Calculated with PBEsol in VASP 6.6.1, the refractive index and band gap of 8 crystals that contain oxygen are summarized in the following table. Not all of these crystals are necessarily accessible, since calculations of this kind do not address whether they can be made, and some exist only on paper.

| crystal | long-wavelength refractive index | band gap (eV) |
|---|---|---|
| Ti3GeO8 (P2/m) | 2.6 | 1.57 |
| LiHgAs3O6 (R3) | 2.0 | 2.06 |
| ZrPb2O4 (I4/mmm) | 2.7 | 1.81 |
| CaMoSnO6 (P312) | 2.2 | 2.01 |
| ScZn2Al3O8 (R-3m) | 1.9 | 3.55 |
| Ge2N2O (Imm2) | 2.0 | 2.67 |
| InPO4 (Cmcm) | 1.8 | 2.50 |
| CsLiMoO4 (F-43m) | 1.6 | 4.44 |

The band gap ranges from 1.57 eV for Ti3GeO8 to 4.44 eV for CsLiMoO4. There is a clear tendency for the refractive index to be lower in crystals whose band gap is larger. One departure from this trend involves ZrPb2O4 and Ti3GeO8: although the band gap of ZrPb2O4 is larger (1.81 eV versus 1.57 eV), its refractive index, 2.7, is higher than that of Ti3GeO8, 2.6.